The following table holds the distance to the site's neighbours and maximum atomic spin moment of 6 point defects in crystals that contain iron. The values come from calculations in the unnamed code with PBEsol.

```
crystal    crystal structure                      defect  mean distance to neighbours (Å)  max. spin moment of an atom (μB)
Fe2CoNi2              I4/mmm  Al-doped, cell of 25 atoms                           2.5081                             2.435
GaFe3               P6_3/mmc  Mn-doped, cell of 24 atoms                           2.5271                             2.133
In2FeS4               spinel  Se-doped, cell of 28 atoms                           2.3859                             3.064
Fe2Co3Ni3              P-4m2  Mn-doped, cell of 32 atoms                           2.4763                             2.710
FeIr4                   I4/m  Cu-doped, cell of 30 atoms                           2.6872                             2.413
FeCO3                   R-3c                     4.17% N                           1.3011                             3.423
```

Crystals with a larger distance to the site's neighbours tend to have a smaller maximum atomic spin moment. The tendency does not hold for Cu-doped FeIr4 compared with Mn-doped GaFe3. Although the distance to the site's neighbours of Cu-doped FeIr4 is larger, at 2.6872 Å against 2.5271 Å, its maximum atomic spin moment of 2.413 μB is larger than the 2.133 μB of Mn-doped GaFe3. Cu-doped FeIr4 shows the largest distance to the site's neighbours in the table, 2.6872 Å. The smallest distance to the site's neighbours, 1.3011 Å, belongs to FeCO3 with 4.17% N.